Computed elastic constant C12 and longitudinal speed of sound for crystals that contain antimony

This table collects PET-OMat-S+D3(BJ) results for the elastic constant C12 and longitudinal speed of sound of 12 crystals that contain antimony. I performed the calculations with UPET 0.3.1.

| crystal | C12 (GPa) | longitudinal speed of sound (km/s) |
|---|---|---|
| B4Sb2AsP (I-42m) | 63.7 | 6.8 |
| ZrTiCo2Sb2 (P-4m2) | 111.3 | 5.7 |
| Ti2GaPt2Sb (I-42d) | 122.7 | 4.7 |
| Al2InSbAs2 (I-4m2) | 26.4 | 4.7 |
| Ga4Sb2AsP (P-4m2) | 22.1 | 4.5 |
| Ga7Sb3As4 (R3m) | 35.8 | 4.3 |
| Na3SbS3 (R3c) | 21.9 | 4.1 |
| Ga4In2Sb3As3 (P3m1) | 35.3 | 4.1 |
| AlIn3Sb3As (R3m) | 32.4 | 3.8 |
| In2SbAs (P3m1) | 32.9 | 3.5 |
| CsZnSb (P-6m2) | 19.0 | 3.1 |
| CsHgSb (P6_3/mmc) | 21.9 | 2.5 |

Of all entries, B4Sb2AsP has the highest longitudinal speed of sound (6.8 km/s) and CsHgSb the lowest (2.5 km/s). A higher longitudinal speed of sound mostly goes along with a higher elastic constant C12 in this set. Compare Al2InSbAs2 and Ga4In2Sb3As3. The longitudinal speed of sound of Al2InSbAs2 is higher (4.7 km/s against 4.1 km/s), but its elastic constant C12 is lower (26.4 GPa against 35.3 GPa), contrary to the tendency. Ga4Sb2AsP is a further exception: its longitudinal speed of sound is higher than that of In2SbAs (4.5 km/s against 3.5 km/s), yet its elastic constant C12 is lower than that of In2SbAs (22.1 GPa against 32.9 GPa).